# Calculated minimum direct gaps of crystals that contain silicon

Using PySCF, we computed the minimum direct gaps of 9 crystals that contain silicon at the PBE level. The results are listed in the table. The mean atomic mass listed in the table is not a calculated quantity but follows directly from the chemical formula.

| crystal | structure | mean atomic mass (u) | minimum direct gap (eV) |
|---|---|---|---|
| Si3GeO8 | C2 | 23.74 | 4.9 |
| SiGeN2O | Cm | 28.95 | 3.3 |
| Si3GeO8 | P2/m | 23.74 | 3.2 |
| TiSi4GeN8 | I-4 | 24.64 | 2.5 |
| HfPtSi | half-Heusler | 133.89 | 2.2 |
| Si4GePbN8 | I-4 | 36.02 | 2.0 |
| SiGe | Pm | 50.36 | 0.4 |
| SiGe | I-4m2 | 50.36 | 0.4 |
| FeSi | P2_13 | 41.97 | 0.2 |

Of all entries, the minimum direct gap is largest for Si3GeO8 (C2), at 4.9 eV, and smallest for FeSi, at 0.2 eV. A higher mean atomic mass is, for most of the crystals, accompanied by a smaller minimum direct gap.

Comparing HfPtSi and FeSi shows a deviation from this behaviour, since HfPtSi combines a higher mean atomic mass (133.89 u against 41.97 u) with a minimum direct gap that is larger (2.2 eV against 0.2 eV). The mean minimum direct gap is 3.8 eV among the 3 crystals that contain oxygen and 1.3 eV among the remaining ones.